Calculated defect formation energy, density of states near the Fermi level, outward shift of the neighbours and maximum shift of a host atom of point defects in crystals that contain arsenic

This table gives calculated defect formation energy, density of states near the Fermi level, outward shift of the neighbours and maximum shift of a host atom for 8 point defects in crystals that contain arsenic. The method is PBEsol, and the program is the unnamed code.

| crystal | crystal structure | defect | defect formation energy (eV) | DOS within 0.4 eV of the Fermi level (states/eV per atom) | mean outward shift of neighbours (Å) | max. shift of a host atom (Å) |
|---|---|---|---|---|---|---|
| Ga4In2Sb5As | Pm | Ga vacancy (site 3 of 4), cell of 23 atoms | 1.50 | 0.20 | -0.50 | 2.04 |
| Ta2Mo2AsP3 | Cm | Mo vacancy (site 1 of 2), cell of 23 atoms | 2.47 | 0.34 | -0.07 | 0.14 |
| TaNbAsP | Imm2 | Nb vacancy, cell of 35 atoms | 4.34 | 0.39 | -0.03 | 0.12 |
| Nb2AsP | Imm2 | Nb vacancy (next to 2 As and 4 P), cell of 35 atoms | 4.40 | 0.47 | -0.03 | 0.11 |
| TaNb7As2P6 | Cm | P vacancy (site 1 of 6), cell of 31 atoms | 4.55 | 0.37 | 0.02 | 0.05 |
| NbAsP | C2/m | As-on-Nb antisite, cell of 36 atoms | 3.86 | 0.25 | 0.09 | 0.24 |
| Ga6InSb5As2 | R3m | Sb-on-As antisite (next to 1 Ga and 3 In), cell of 42 atoms | 0.44 | 0.05 | 0.14 | 0.15 |
| AlB2AsP2 | Cm | P vacancy (3-fold site), +3% biaxial strain in the (10-10) plane, cell of 23 atoms | 2.60 | 0.22 | 0.85 | 0.86 |

In general, the density of states near the Fermi level is lower where the maximum shift of a host atom is larger, though not in every case. The P vacancy in AlB2AsP2 and the Sb-on-As antisite in Ga6InSb5As2 go against the tendency. With 0.86 Å against 0.15 Å, the maximum shift of a host atom of the P vacancy in AlB2AsP2 is larger, while its density of states near the Fermi level, 0.22 states/eV per atom, is higher than that of the Sb-on-As antisite in Ga6InSb5As2, 0.05 states/eV per atom. The maximum shift of a host atom ranges from 0.05 Å for the P vacancy in TaNb7As2P6 to 2.04 Å for the Ga vacancy in Ga4In2Sb5As. Defect energies here are for neutral defects, with atoms exchanged against the pure elements.